Below are calculated values of the maximum atomic spin moment and density of states near the Fermi level for 7 crystals of two elements. The method throughout was PBEsol, run in SIESTA.

```
crystal               max. spin moment of an atom (μB)  DOS within 0.2 eV of the Fermi level (states/eV per atom)
FePd (NiAs type)                                   2.9                                                        0.8
Ni3Pd (Fm-3m)                                      0.6                                                        1.7
Cu3Ru5 (Im-3m)                                     1.2                                                        1.5
Fe2Ni (antifluorite)                               2.8                                                        1.1
Fe5Co3 (Im-3m)                                     2.7                                                        0.4
Co2Pd (I4/mmm)                                     1.7                                                        0.9
FeCo (Cmme)                                        2.5                                                        1.1
```

On the whole, crystals with a larger maximum atomic spin moment have a lower density of states near the Fermi level. The tendency is not without exceptions. It does not hold for Fe2Ni against Co2Pd: maximum atomic spin moment 2.8 μB against 1.7 μB, but density of states near the Fermi level 1.1 states/eV per atom against 0.9 states/eV per atom, so the density of states near the Fermi level of Fe2Ni is higher. For density of states near the Fermi level, the extremes are Ni3Pd at 1.7 states/eV per atom and Fe5Co3 at 0.4 states/eV per atom, the former being the highest and the latter the lowest in the set. Splitting the table, the 4 crystals that contain iron average 0.9 states/eV per atom in density of states near the Fermi level, and the rest average 1.4 states/eV per atom.